The following table holds the density and band gap of 6 crystals that contain phosphorus. The values come from calculations in VASP 6.6.1 with HSE12s.

```
crystal,structure,density (g/cm³),band gap (eV)
ScP,rock salt,3.4,0.00
Be2GeSnP4,I-4,3.8,1.63
ZnBeGeSnP4,I-4,4.1,1.75
Zn2GeSnP4,I-4,4.3,2.00
TiP,rock salt,4.4,0.00
GaP,rock salt,5.0,0.00
```

The table shows no clear relation between the density and the band gap. The density is highest for GaP, at 5.0 g/cm³, and lowest for ScP, at 3.4 g/cm³.